# Table of calculated maximum gap near the Fermi level, outward shift of the neighbours and maximum shift of a host atom: selenium vacancies

The table below lists the maximum gap near the Fermi level, outward shift of the neighbours and maximum shift of a host atom of 7 selenium vacancies. All values were calculated with LDA in SIESTA.

```
crystal   crystal structure                                                                  defect  max. gap near the Fermi level (eV)  mean outward shift of neighbours (Å)  max. shift of a host atom (Å)
ZnSe               wurtzite    Se vacancy, +2% biaxial strain in the (0001) plane, cell of 35 atoms                                1.55                                  −0.1                           0.91
ZnCd3Se4              P-43m                                            Se vacancy, cell of 31 atoms                                1.41                                  −0.3                           0.69
NaCuSe               P4/nmm                                            Se vacancy, cell of 23 atoms                                0.93                                  −0.3                           1.07
MgSe              rock salt                                            Se vacancy, cell of 31 atoms                                0.82                                  −0.1                           0.32
HfSe2             CdI2 type  Se vacancy, +1.5% biaxial strain in the (0001) plane, cell of 26 atoms                                0.55                                   0.3                           0.34
In4Se3S                P3m1                              Se vacancy (site 3 of 3), cell of 31 atoms                                0.38                                  −0.3                           0.29
MoSeS                 P-6m2                                            Se vacancy, cell of 23 atoms                                0.27                                  −0.1                           0.07
```

Of the crystals in the table, the Se vacancy in ZnSe has the largest maximum gap near the Fermi level, at 1.55 eV, and the Se vacancy in MoSeS has the smallest, at 0.27 eV. The maximum gap near the Fermi level and the maximum shift of a host atom mostly move in the same direction. A crystal with a larger maximum gap near the Fermi level usually also has a larger maximum shift of a host atom. Comparing the Se vacancy in ZnSe with the Se vacancy in NaCuSe shows an exception. The maximum gap near the Fermi level of the Se vacancy in ZnSe is larger (1.55 eV against 0.93 eV), while its maximum shift of a host atom is smaller (0.91 Å against 1.07 Å).